Films with (11-20) faces and their ionisation energy, minimum direct gap, electron affinity and surface energy

The following table holds calculated ionisation energy, minimum direct gap, electron affinity and surface energy for 10 films with (11-20) faces. PySCF 2.15.1 was used with PBEsol for all of them.

<table>
<tr><th>crystal</th><th>crystal structure</th><th>film</th><th>ionisation energy (eV)</th><th>minimum direct gap (eV)</th><th>electron affinity (eV)</th><th>surface energy (J/m²)</th></tr>
<tr><td>InAlSb2(11-20)</td><td>R3m</td><td>9.0 Å</td><td>4.7</td><td>1.0</td><td>4.00</td><td>0.481</td></tr>
<tr><td>CdSnSb2(11-20)</td><td>P3m1</td><td>4.6 Å</td><td>5.0</td><td>1.0</td><td>4.02</td><td>0.317</td></tr>
<tr><td>AlBAs2(11-20)</td><td>R3m</td><td>3.7 Å</td><td>5.4</td><td>1.5</td><td>3.92</td><td>0.536</td></tr>
<tr><td>Cd2HgSeS2(11-20)</td><td>P3m1</td><td>6.3 Å</td><td>5.6</td><td>1.4</td><td>4.15</td><td>0.367</td></tr>
<tr><td>Cd5Te4Se(11-20)</td><td>R3m</td><td>9.1 Å</td><td>5.3</td><td>1.4</td><td>3.85</td><td>0.242</td></tr>
<tr><td>CdSnP2(11-20)</td><td>P3m1</td><td>6.2 Å</td><td>5.4</td><td>0.5</td><td>5.28</td><td>0.564</td></tr>
<tr><td>In2SbAs(11-20)</td><td>R3m</td><td>6.7 Å</td><td>4.7</td><td>0.5</td><td>4.49</td><td>0.469</td></tr>
<tr><td>YHSe(11-20)</td><td>P-6m2</td><td>7.6 Å</td><td>5.0</td><td>1.7</td><td>3.35</td><td>1.220</td></tr>
<tr><td>Pb2TeSe(11-20)</td><td>R-3m</td><td>4.4 Å</td><td>4.6</td><td>1.2</td><td>3.41</td><td>0.294</td></tr>
<tr><td>InAs(11-20)</td><td>wurtzite</td><td>12.9 Å</td><td>4.9</td><td>0.7</td><td>4.26</td><td>0.467</td></tr>
</table>

- A similar electron affinity does not mean a similar minimum direct gap. YHSe(11-20) and Pb2TeSe(11-20) show this. Their electron affinities are 3.35 eV and 3.41 eV, their minimum direct gaps 1.7 eV and 1.2 eV.
- The electron affinity and the minimum direct gap tend to move in opposite directions. There may be exceptions.
- Compare AlBAs2(11-20) with Pb2TeSe(11-20). AlBAs2(11-20) has an electron affinity of 3.92 eV, Pb2TeSe(11-20) one of 3.41 eV. Still, AlBAs2(11-20) has a larger minimum direct gap, with 1.5 eV against 1.2 eV.
- Cd2HgSeS2(11-20) and InAlSb2(11-20) also depart from the tendency: Cd2HgSeS2(11-20) has the larger electron affinity (4.15 eV against 4.00 eV), yet its minimum direct gap is larger (1.4 eV against 1.0 eV).
- The mean minimum direct gap is 1.4 eV for the 4 crystals that contain selenium. It is 0.9 eV for the others.